# Surface energy and mean nearest-neighbour distance across a set of films that contain boron

The table gives calculated values of the surface energy and mean nearest-neighbour distance for 14 films that contain boron. The calculations were done in SevenNet with SevenNet-0.

```json
[
  {"crystal": "Al2InBSb4(11-20)", "crystal structure": "R3m", "film": "8.4 Å", "surface energy (J/m²)": 0.21, "mean nearest-neighbour distance (Å)": 2.53},
  {"crystal": "ReWB(110)", "crystal structure": "Fmmm", "film": "8.1 Å", "surface energy (J/m²)": 2.50, "mean nearest-neighbour distance (Å)": 2.19},
  {"crystal": "InBP2(11-20)", "crystal structure": "P3m1", "film": "7.3 Å", "surface energy (J/m²)": -0.09, "mean nearest-neighbour distance (Å)": 2.10},
  {"crystal": "Co3NiB2(110)", "crystal structure": "Fmm2", "film": "5.4 Å", "surface energy (J/m²)": 2.20, "mean nearest-neighbour distance (Å)": 2.04},
  {"crystal": "ZrB2(10-11)", "crystal structure": "P6/mmm", "film": "12.9 Å", "surface energy (J/m²)": 2.24, "mean nearest-neighbour distance (Å)": 2.03},
  {"crystal": "VMnAlB2(010)", "crystal structure": "Amm2", "film": "4.4 Å", "surface energy (J/m²)": 2.88, "mean nearest-neighbour distance (Å)": 2.02},
  {"crystal": "VFeB2(010)", "crystal structure": "Amm2", "film": "4.5 Å", "surface energy (J/m²)": 3.20, "mean nearest-neighbour distance (Å)": 1.96},
  {"crystal": "MgB2(11-20)", "crystal structure": "P6/mmm", "film": "7.6 Å", "surface energy (J/m²)": 2.22, "mean nearest-neighbour distance (Å)": 1.93},
  {"crystal": "TiB2(10-11)", "crystal structure": "P6/mmm", "film": "8.1 Å", "surface energy (J/m²)": 2.60, "mean nearest-neighbour distance (Å)": 1.92},
  {"crystal": "Co2MoB4(100)", "crystal structure": "Immm", "film": "4.5 Å", "surface energy (J/m²)": 2.58, "mean nearest-neighbour distance (Å)": 1.90},
  {"crystal": "LaNi2B2C(100)", "crystal structure": "I4/mmm", "film": "7.6 Å", "surface energy (J/m²)": 1.23, "mean nearest-neighbour distance (Å)": 1.84},
  {"crystal": "CeB6(111)", "crystal structure": "Pm-3m", "film": "4.8 Å", "surface energy (J/m²)": 1.57, "mean nearest-neighbour distance (Å)": 1.77},
  {"crystal": "CoB4(010)", "crystal structure": "Pnnm", "film": "8.0 Å", "surface energy (J/m²)": 3.35, "mean nearest-neighbour distance (Å)": 1.77},
  {"crystal": "B2PN(11-20)", "crystal structure": "R3m", "film": "7.2 Å", "surface energy (J/m²)": 0.21, "mean nearest-neighbour distance (Å)": 1.64}
]
```

In this table, there is no clear relation between the surface energy and the mean nearest-neighbour distance. The largest mean nearest-neighbour distance is found for Al2InBSb4(11-20) and the smallest for B2PN(11-20), with values of 2.53 Å and 1.64 Å.